The table we put together listed the bulk modulus and mean nearest-neighbour distance of 15 crystals of two elements, all calculated with r2SCAN+D3(BJ) in GPAW 26.7.0.

\begin{tabular}{lrrr}
\hline
crystal & structure & bulk modulus (GPa) & mean nearest-neighbour distance (Å) \\
\hline
BeCl2 & CdI2 type & 35 & 2.253 \\
CdSe & P6\_3/mmc & 58 & 2.641 \\
CdSe & NiAs type & 74 & 2.835 \\
TiSe2 & Pa-3 & 96 & 2.575 \\
Sr3Ca5 & I4/mmm & 16 & 4.044 \\
SnSe2 & R-3m & 30 & 2.708 \\
HgBr & I4/mmm & 24 & 2.598 \\
LiHg & CsCl type & 39 & 2.837 \\
TlAg & CsCl type & 56 & 3.062 \\
NaF & rock salt & 57 & 2.290 \\
HgI2 & P4\_2/nmc & 14 & 2.836 \\
AsP & R3m & 56 & 2.415 \\
CaB6 & Pm-3m & 158 & 1.859 \\
PBr3 & P6\_3 & 7 & 2.246 \\
CdS & zinc blende & 64 & 2.530 \\
\hline
\end{tabular}

The highest bulk modulus in the table belonged to CaB6 (158 GPa), and the lowest bulk modulus belonged to PBr3 (7 GPa). Between mean nearest-neighbour distance and bulk modulus we found no clear relation in this table. The 3 crystals that contain mercury had a mean bulk modulus of 26 GPa, compared with 59 GPa for the others. The mean nearest-neighbour distance alone did not settle the bulk modulus. TiSe2 at 2.575 Å and HgBr at 2.598 Å were close in mean nearest-neighbour distance, yet their bulk moduli were 96 GPa and 24 GPa.